Table of distance to the site's neighbours and change in volume per atom: arsenic-doped crystals

This table holds distance to the site's neighbours and change in volume per atom of 8 arsenic-doped crystals, all worked out by calculation in SevenNet 0.13.0 with SevenNet-0.

| crystal | crystal structure | defect | mean distance to neighbours (Å) | change in volume (%) |
|---|---|---|---|---|
| TiSiC2 | P3m1 | As-doped, cell of 36 atoms | 2.468 | 2.0 |
| CsLaS2 | R-3m | As-doped, cell of 28 atoms | 3.057 | 1.2 |
| BeCo | CsCl type | As-doped, cell of 32 atoms | 2.362 | 1.2 |
| Cd4TeS3 | P-43m | As-doped, cell of 32 atoms | 2.618 | 1.1 |
| GeSn | wurtzite | As-doped, cell of 48 atoms | 2.745 | 0.4 |
| Si5Ge3 | R3m | As-doped, cell of 32 atoms | 2.443 | 0.3 |
| Fe3Ge | Cu3Au type | As-doped, cell of 32 atoms | 2.595 | 0.0 |
| Ta3NbO10 | Amm2 | As-doped, cell of 28 atoms | 2.548 | -0.4 |

Of the crystals listed, As-doped CsLaS2 has the largest distance to the site's neighbours (3.057 Å). The smallest belongs to As-doped BeCo (2.362 Å). The distance to the site's neighbours and the change in volume per atom appear unrelated across this table. For As-doped TiSiC2 and As-doped Si5Ge3 the distance to the site's neighbours is nearly equal, 2.468 Å against 2.443 Å, whilst the change in volume per atom is 2.0 % against 0.3 %.